For 16 crystals of space group Pm, the mean nearest-neighbour distance, formation energy and density of states near the Fermi level were calculated in VASP 6.6.1 at the PBEsol level and are listed in the table. A calculated structure is not proof that a crystal can be made. Several of the crystals here are known only from calculations.

| crystal | mean nearest-neighbour distance (Å) | formation energy (eV/atom) | DOS within 0.2 eV of the Fermi level (states/eV per atom) |
|---|---|---|---|
| ZrSi3Ge2C2 | 2.0333 | 0.101 | 0.173 |
| Ga2Tl2Bi3Sb | 2.9777 | 0.063 | 0.482 |
| Fe4CoNi | 2.4080 | 0.026 | 0.917 |
| NbWMo2 | 2.7296 | -0.085 | 0.434 |
| Cu2Ag3PdSn2 | 2.7489 | -0.103 | 0.310 |
| Cd3Ni3Te4 | 2.5774 | -0.130 | 0.479 |
| Ga2In2SbP3 | 2.4466 | -0.196 | 0.017 |
| ZrNbNi2 | 2.5521 | -0.283 | 1.100 |
| ZrTa2IrSi4 | 2.4951 | -0.522 | 0.487 |
| HfTa3Si4 | 2.5078 | -0.571 | 0.494 |
| Y2GaBAs4 | 2.3683 | -0.572 | 0.172 |
| Ni3RuSi4 | 2.3021 | -0.618 | 0.217 |
| ZrPt3Si4 | 2.4732 | -0.630 | 0.513 |
| Hf3VAlSi3 | 2.5343 | -0.645 | 0.333 |
| HfTi2TaSi4 | 2.4943 | -0.777 | 0.448 |
| MgCu3O4 | 1.9126 | -0.998 | 0.852 |

Across the table the density of states near the Fermi level ranges from 0.017 states/eV per atom for Ga2In2SbP3 to 1.100 states/eV per atom for ZrNbNi2. The mean nearest-neighbour distance varies without a clear pattern when the crystals are ordered by density of states near the Fermi level.